# Aluminium-doped crystals, calculated substitution energy, distance to the site's neighbours and change in volume per atom

Below are substitution energy, distance to the site's neighbours and change in volume per atom of 10 aluminium-doped crystals. All values come from PET-OMAD-S calculations in UPET.

| crystal | crystal structure | defect | substitution energy (eV) | mean distance to neighbours (Å) | change in volume (%) |
|---|---|---|---|---|---|
| HgS | P6_3mc | Al-doped, cell of 36 atoms | −2.03 | 2.303 | −1.14 |
| Ni4Si3Ge | R3 | Al-doped, cell of 32 atoms | −1.31 | 2.453 | −0.53 |
| ZnCu | CsCl type | Al-doped, cell of 32 atoms | −0.33 | 2.521 | 0.21 |
| Si | Ia-3 | Al-doped, cell of 32 atoms | 0.44 | 2.460 | 0.40 |
| Hf2Ge | I4/mcm | Al-doped, cell of 24 atoms | 1.25 | 2.783 | 0.53 |
| Si2GeSn | P-4m2 | Al-doped, cell of 32 atoms | 0.14 | 2.538 | 0.54 |
| Pd2Si | P-62m | Al-doped, cell of 27 atoms | 0.07 | 2.504 | 0.58 |
| Si3Ge | P3m1 | Al-doped, cell of 36 atoms | 0.51 | 2.431 | 0.85 |
| Si5Ge7 | R3 | Al-doped, cell of 24 atoms | 0.44 | 2.442 | 1.03 |
| W2B | I4/mcm | Al-doped, cell of 24 atoms | 1.97 | 2.461 | 2.92 |

The substitution energy and the change in volume per atom largely follow each other: a higher substitution energy usually comes with a larger change in volume per atom. The trend does not hold for Al-doped Si and Al-doped Pd2Si. With 0.44 eV against 0.07 eV, the substitution energy of Al-doped Si is higher, while its change in volume per atom, 0.40 % against 0.58 %, is smaller. The change in volume per atom is largest for Al-doped W2B, at 2.92 %, and smallest for Al-doped HgS, at −1.14 %.

All defects are neutral. Their energies refer to exchange of atoms with the pure elements.